The table lists 8 films with (110) faces that contain oxygen. For each one it gives the ionisation energy, surface energy and band gap. All values were calculated with LDA in GPAW.

```
crystal        crystal structure    film  ionisation energy (eV)  surface energy (J/m²)  band gap (eV)
SiO2(110)                    I-4  12.3 Å                    8.05                  1.835          3.773
Ta2O5(110)                  Cmmm   7.3 Å                    6.91                  0.820          2.687
SrO(110)               rock salt   9.0 Å                    3.36                  1.438          1.687
ZrSiO4(110)             I4_1/amd   4.6 Å                    8.06                  1.522          3.999
Sc2Si2O7(110)               C2/m  10.1 Å                    7.53                  1.153          4.272
MgO(110)             zinc blende  11.2 Å                    5.84                  1.574          2.970
ZrHfO4(110)               I4_1/a   5.3 Å                    5.39                  2.030          2.793
Si2N2O(110)               Cmc2_1  14.0 Å                    6.96                  2.082          3.734
```

The band gap and the ionisation energy tend to rise together. Where the band gap is larger, the ionisation energy is usually higher too. The tendency does not hold for Sc2Si2O7(110) and SiO2(110). With 4.272 eV against 3.773 eV, Sc2Si2O7(110) has the larger band gap, but with 7.53 eV against 8.05 eV, its ionisation energy is lower. At the top for band gap stands Sc2Si2O7(110), with 4.272 eV. At the bottom stands SrO(110), with 1.687 eV.